I ran 8 crystals that contain molybdenum through Quantum ESPRESSO 7.5 at the PBEsol level. The table gives their formation energies. The mean atomic mass only depends on the formula. It isn't one of the calculated values.

```
crystal     structure  formation energy (eV/atom)  mean atomic mass (u)
ZrHfMo2N4        Pmm2                       -1.06                  64.7
NiMo3B3          Cmcm                       -0.55                  54.1
ZrMo2O8          C2/m                       -2.41                  37.4
W3Mo            Pm-3n                        0.11                 161.9
Zr2HfMoN4        Pmm2                       -1.56                  64.1
Pd3W2MoSi3       I4mm                       -0.10                  96.3
Al2Mo       CdI2 type                       -0.14                  50.0
Sr3TiMoO7        I4mm                       -2.90                  43.2
```

If you sort by formation energy, the mean atomic mass mostly rises along with it. A higher formation energy tends to mean a higher mean atomic mass. The trend breaks for Al2Mo and ZrHfMo2N4. Their formation energies are -0.14 eV/atom and -1.06 eV/atom, their mean atomic masses 50.0 u and 64.7 u. So Al2Mo has the higher formation energy but a lower mean atomic mass. W3Mo has the highest formation energy, at 0.11 eV/atom. Sr3TiMoO7 has the lowest, at -2.90 eV/atom.